All values in the table were calculated with LDA using SIESTA. They cover the minimum direct gap and ionisation energy of 18 films with (100) faces. Geometries were taken from a prior relaxation with PBEsol.

| crystal | crystal structure | film | minimum direct gap (eV) | ionisation energy (eV) |
|---|---|---|---|---|
| MgCdF4(100) | Cmmm | 7.0 Å | 3.662 | 8.656 |
| CsHF2(100) | I4/mcm | 15.3 Å | 6.394 | 7.569 |
| SiO2(100) | Pna2_1 | 12.7 Å | 2.320 | 7.240 |
| Si2CN4(100) | Aea2 | 13.8 Å | 3.623 | 6.839 |
| MgSiO3(100) | C2/m | 10.3 Å | 3.045 | 6.763 |
| YScO3(100) | C2/m | 11.6 Å | 3.626 | 6.134 |
| Cd3Hg2Se5(100) | I-4m2 | 4.3 Å | 1.731 | 5.848 |
| Ga2SeS(100) | Pmn2_1 | 7.5 Å | 1.311 | 5.826 |
| K3Na2Cl5(100) | Immm | 8.3 Å | 4.293 | 5.719 |
| TeSe5(100) | C2 | 21.1 Å | 0.543 | 5.646 |
| InAlN2(100) | Pna2_1 | 11.4 Å | 1.259 | 5.532 |
| Na2CdSnTe4(100) | I-42m | 4.1 Å | 1.460 | 5.508 |
| Ga2AsCl(100) | Pmn2_1 | 6.0 Å | 1.043 | 5.466 |
| Mg2SiSnN4(100) | I-4 | 11.8 Å | 0.234 | 5.315 |
| Ga2InP3(100) | I-4m2 | 5.9 Å | 0.711 | 5.243 |
| Mg5TeS4(100) | I-4m2 | 6.2 Å | 1.849 | 5.111 |
| In5SbAs4(100) | I-4m2 | 4.4 Å | 1.159 | 4.973 |
| YSc2InN4(100) | I-4m2 | 11.6 Å | 0.950 | 3.810 |

Crystals with a larger minimum direct gap tend to have a higher ionisation energy as well. Mg5TeS4(100) has a larger minimum direct gap than TeSe5(100), 1.849 eV against 0.543 eV, but a lower ionisation energy, 5.111 eV against 5.646 eV. This runs against the trend. K3Na2Cl5(100) versus SiO2(100) is a further counterexample: the minimum direct gap is larger for K3Na2Cl5(100) (4.293 eV against 2.320 eV), whereas the ionisation energy is lower for K3Na2Cl5(100) (5.719 eV against 7.240 eV). The mean minimum direct gap is 1.020 eV for the 4 crystals that contain indium and 2.510 eV for all others.